## Calculated minimum direct gaps of crystals that contain antimony

This report covers 8 crystals that contain antimony. Their minimum direct gaps were obtained from B3LYP calculations carried out in VASP and are given in the following table. All calculations start from structures that had previously been relaxed with PBE+D3(BJ). The mean atomic mass is included for reference. It is obtained from the formula and does not depend on the calculations. Whether every one of these crystals can be prepared is not shown by calculations of this kind, and some exist only on paper.

| crystal | mean atomic mass (u) | minimum direct gap (eV) |
|---|---|---|
| CuSbS2 (Pnma) | 62 | 2.3 |
| Bi4Sb2Te9 (C2/m) | 149 | 0.7 |
| CuSbTe2 (Pnma) | 110 | 1.6 |
| ScSbTeSe2 (R3m) | 90 | 1.2 |
| Sb2IBrO2 (P4mm) | 80 | 2.8 |
| Sb4Se3S3 (P2/m) | 82 | 0.9 |
| BiSb3Te3Se3 (R3m) | 119 | 0.9 |
| CuSbSe2 (Pnma) | 86 | 1.9 |

At the upper end of the range, Sb2IBrO2 reaches a minimum direct gap of 2.8 eV. At the lower end stands Bi4Sb2Te9, with 0.7 eV. In general, the larger the minimum direct gap, the lower the mean atomic mass, with some exceptions. The comparison of CuSbTe2 with Sb4Se3S3 runs against this tendency. Although the minimum direct gap of CuSbTe2 is larger, at 1.6 eV compared with 0.9 eV, its mean atomic mass of 110 u is higher than the 82 u of Sb4Se3S3.